**Calculated density of states near the Fermi level, net spin moment per atom and density for crystals that contain iron**

Below are density of states near the Fermi level, net spin moment per atom and density for 12 crystals that contain iron. All numbers come from r2SCAN+rVV10 calculations run in VASP.

| crystal | DOS within 0.2 eV of the Fermi level (states/eV per atom) | net moment per atom (μB) | density (g/cm³) |
|---|---|---|---|
| FeCl2 (R-3m) | 0.72 | 1.33 | 3.4 |
| FeS (rock salt) | 1.10 | 2.00 | 4.7 |
| SrFeO2 (P4/mmm) | 0.29 | 0.90 | 5.4 |
| MnFe3 (Cu3Au type) | 0.62 | 3.02 | 7.3 |
| Lu2Al3Fe (R-3m) | 0.68 | 0.42 | 7.4 |
| FeNi (CsCl type) | 1.27 | 1.87 | 8.4 |
| FeCo2Ni (C2/m) | 0.76 | 1.79 | 8.9 |
| MnFePd2 (I-4m2) | 0.48 | 0.19 | 9.5 |
| FePd3 (Cu3Au type) | 0.60 | 1.12 | 10.9 |
| Fe3Pt (Cu3Au type) | 0.97 | 2.34 | 11.6 |
| FePd2Pt (Pmmm) | 0.74 | 1.06 | 13.4 |
| MnFePt2 (I-4m2) | 0.46 | 0.15 | 14.6 |

Sorting by net spin moment per atom puts the crystals roughly, but not strictly, in order of rising density of states near the Fermi level. Compare MnFe3 with FeCo2Ni. The net spin moment per atom of MnFe3 is 3.02 μB, that of FeCo2Ni 1.79 μB, and yet the density of states near the Fermi level of MnFe3 (0.62 states/eV per atom) is lower than that of FeCo2Ni (0.76 states/eV per atom). Between MnFePt2 (0.15 μB) and MnFe3 (3.02 μB) lies the whole spread of net spin moment per atom in this table.